We consider 9 sheets that contain selenium. For each of them, ionisation energy, band gap and electron affinity were calculated with HSE06, using VASP 6.6.1. The crystal structures were relaxed beforehand with PBEsol.

| crystal | ionisation energy (eV) | band gap (eV) | electron affinity (eV) |
|---|---|---|---|
| Zr2TeSe3 | 5.435 | 0.3 | 5.1 |
| Ge2Sn2Se5O3 | 5.727 | 0.4 | 5.3 |
| ZrSnSe3S | 6.538 | 0.4 | 6.1 |
| Zr3TiSe8 | 5.772 | 0.6 | 5.2 |
| GeSnBi4Se8 | 5.700 | 0.9 | 4.8 |
| Bi3SbTe4Se2 | 5.673 | 1.2 | 4.5 |
| CdSe | 5.520 | 1.2 | 4.3 |
| Zr2HfSeS5 | 6.741 | 1.8 | 5.0 |
| WMo2Se2S4 | 6.014 | 2.3 | 3.7 |

Of all the crystals, WMo2Se2S4 has the largest band gap, with 2.3 eV. At the other end stands Zr2TeSe3, with 0.3 eV. There is a general trend between the band gap and the electron affinity. It is not strict, but a larger band gap mostly means a smaller electron affinity. An example against the trend is Ge2Sn2Se5O3 compared with Zr2TeSe3. With 0.4 eV against 0.3 eV, Ge2Sn2Se5O3 has the larger band gap. Its electron affinity, however, is larger: 5.3 eV against 5.1 eV. The mean band gap depends on the group. It is 1.5 eV for the 3 crystals that contain sulfur. It is 0.8 eV for those that do not.